We ran PBEsol+D3 calculations in SIESTA for 6 single layers, and the table shows the resulting band gap and electron affinity.

| crystal | band gap (eV) | electron affinity (eV) |
|---|---|---|
| CuCl | 1.632 | 3.770 |
| GaTe | 1.637 | 3.649 |
| GeP | 1.662 | 3.924 |
| CuBr | 1.962 | 3.151 |
| CuI | 2.491 | 1.992 |
| GaS | 2.578 | 3.584 |

Crystals with a larger electron affinity tend to have a smaller band gap, though not in every case. One exception is GeP. Its electron affinity is larger than that of CuCl (3.924 eV against 3.770 eV), yet its band gap is larger (1.662 eV against 1.632 eV). The largest electron affinity in this set belongs to GeP (3.924 eV). The smallest belongs to CuI (1.992 eV).